Isotopically pure lattice thermal conductivity at 300 K and refractive index of crystals of three elements

This data set contains 13 crystals of three elements. For each, VASP with PBEsol provides the calculated isotopically pure lattice thermal conductivity at 300 K and refractive index.

| crystal | structure | lattice thermal conductivity at 300 K, single isotopes (W/(m K)) | long-wavelength refractive index |
|---|---|---|---|
| AlPSe4 | I-4 | 2.1 | 2.703 |
| Sr6SnO8 | Fm-3m | 5.1 | 1.911 |
| AgBO2 | I-42d | 7.8 | 2.198 |
| La2TeO2 | I4/mmm | 8.3 | 2.659 |
| GaInO3 | R32 | 8.8 | 2.192 |
| MgZn4Te5 | I-4m2 | 11.3 | 2.877 |
| ZnGa2S4 | I-4 | 13.2 | 2.501 |
| MgBeSe2 | P3m1 | 16.5 | 2.351 |
| YCuO2 | P6_3/mmc | 17.3 | 2.243 |
| Mg3ZnO4 | Cmmm | 18.9 | 1.895 |
| AlAuO2 | P6_3/mmc | 38.8 | 2.956 |
| MgSiN2 | R-3m | 43.5 | 2.268 |
| Si3GeO8 | Cmmm | 48.2 | 1.916 |

Knowing the isotopically pure lattice thermal conductivity at 300 K of a crystal here tells little about its refractive index. AlAuO2 has the highest refractive index in the table, at 2.956, and Mg3ZnO4 has the lowest, at 1.895.